Calculated band gap, density and lattice parameter a of crystals of space group R32 that contain lead

This table contains 12 crystals of space group R32 that contain lead. Their band gap, density and lattice parameter a were not taken from experiment but calculated with PBEsol in VASP 6.6.1. Unlike the other columns, the mean atomic mass is determined by the composition alone and does not come from the calculations.

| crystal | band gap (eV) | density (g/cm³) | mean atomic mass (u) | a (Å) |
|---|---|---|---|---|
| Pb5P | 0.00 | 10.8 | 177.83 | 5.8554 |
| Al2SnPbO6 | 0.00 | 7.4 | 47.59 | 5.2947 |
| Pb5Sb | 0.00 | 10.9 | 192.96 | 5.9672 |
| ZrAl2PbO6 | 2.10 | 7.1 | 44.84 | 5.2942 |
| Pb5Bi | 0.00 | 11.5 | 207.50 | 6.0085 |
| Sc2ZrPbO6 | 2.33 | 6.3 | 48.43 | 5.6468 |
| HfAl2PbO6 | 2.35 | 8.6 | 53.56 | 5.2858 |
| La2ZrPbO6 | 1.77 | 6.6 | 67.22 | 6.1907 |
| SnPbBi2O6 | 0.78 | 8.4 | 83.99 | 6.0877 |
| SnPbO3 | 1.40 | 8.4 | 74.78 | 5.8895 |
| Pb5As | 0.00 | 11.0 | 185.15 | 5.8874 |
| Mg5Pb | 0.00 | 3.9 | 54.79 | 5.5709 |

In general, a larger lattice parameter a goes with a higher mean atomic mass in this table, although the relation does not hold for every pair. Against this tendency, the mean atomic mass of La2ZrPbO6 (67.22 u) is lower than that of Pb5As (185.15 u), even though the lattice parameter a of La2ZrPbO6 (6.1907 Å) is larger than that of Pb5As (5.8874 Å).